This table gives calculated values of the shear modulus and mean nearest-neighbour distance for 7 crystals that contain aluminium. The calculations used EAM as implemented in LAMMPS 22 Jul 2025.

```
crystal             shear modulus (GPa)  mean nearest-neighbour distance (Å)
Al6CuAg (P4/mmm)                     35                               2.8004
AlPd7 (Fm-3m)                        46                               2.7640
Al5Co (P4/mmm)                       34                               2.7456
Al2Ni3Pt3 (Pmmm)                     50                               2.6404
Al5Ni (P2/m)                         37                               2.6313
Al2CoPtMo12 (Fm-3)                  100                               2.5819
AlFe3Co4 (Im-3m)                     67                               2.4767
```

Among these crystals, the mean nearest-neighbour distance is largest for Al6CuAg and smallest for AlFe3Co4, at 2.8004 Å and 2.4767 Å respectively. Crystals with a higher shear modulus tend to have a smaller mean nearest-neighbour distance. The trend does not hold everywhere. Compared with Al5Co, Al6CuAg has a higher shear modulus (35 GPa against 34 GPa), but its mean nearest-neighbour distance is larger (2.8004 Å against 2.7456 Å).